# Computed formation energies, crystals that contain tin

The table lists the formation energies of 13 crystals that contain tin, calculated with PBEsol in VASP 6.6.1. The mean atomic mass needs no calculation of the crystal. The formula gives it.

\begin{tabular}{lrrr}
\hline
crystal & structure & mean atomic mass (u) & formation energy (eV/atom) \\
\hline
InPtSn & P-4m2 & 143 & -0.504 \\
Sn2Pb6Se5S3 & Pm & 123 & -0.514 \\
ZrSnTe3 & R3m & 119 & -0.386 \\
ZnAu2SnSe3S & Cm & 106 & -0.209 \\
Si3Ge6SnPb2 & Cm & 88 & 0.169 \\
Ge3SnTeSe3 & P4/mmm & 88 & -0.188 \\
FeSn & CsCl type & 87 & 0.194 \\
KSnAs & P6\_3/mmc & 78 & -0.176 \\
GeSnSeS & Amm2 & 76 & -0.304 \\
Ni3Sn & P6\_3/mmc & 74 & -0.235 \\
BaCaSn2O6 & P4/mmm & 51 & -2.251 \\
ZnSn2H6 & I4/mmm & 34 & 0.359 \\
ZrSi2SnO8 & Pm & 33 & -2.572 \\
\hline
\end{tabular}

No clear link between formation energy and mean atomic mass appears in these data.